For 10 crystals of space group I-43m the volumes per atom were computed with PBE, using VASP, and the results are listed below. The mean atomic mass is listed for reference. It is fixed by the formula rather than computed.

\begin{tabular}{lrr}
\hline
crystal & volume per atom (Å³) & mean atomic mass (u) \\
\hline
TaTl3Se4 & 32.79 & 138.7 \\
NbTl3Se4 & 32.51 & 127.7 \\
VTl3Se4 & 30.88 & 122.5 \\
Na3SbSe4 & 27.01 & 63.3 \\
Er3Ni4Sn4 & 20.39 & 110.1 \\
V5Ag3P6 & 18.58 & 54.6 \\
Sm3Ni4Ge4 & 18.15 & 88.8 \\
V3Al2Cd6Fe2 & 17.60 & 76.4 \\
Tm6Fe6P17 & 16.78 & 64.7 \\
Zn8Co5 & 12.81 & 62.9 \\
\hline
\end{tabular}

The volume per atom is largest for TaTl3Se4, with 32.79 Å³, and smallest for Zn8Co5, with 12.81 Å³. The mean atomic mass and the volume per atom broadly move together here. A higher mean atomic mass usually means a larger volume per atom, though not in every case.

Sm3Ni4Ge4 and Na3SbSe4 are a case where the trend breaks. Although Sm3Ni4Ge4 has the higher mean atomic mass, at 88.8 u versus 63.3 u, its volume per atom is smaller, at 18.15 Å³ versus 27.01 Å³. The volume per atom increases step by step along VTl3Se4 30.88 Å³, NbTl3Se4 32.51 Å³, TaTl3Se4 32.79 Å³, where one element goes down the group. Compare Na3SbSe4 with Zn8Co5: the mean atomic mass is 63.3 u versus 62.9 u, nearly equal, but the volume per atom is 27.01 Å³ versus 12.81 Å³.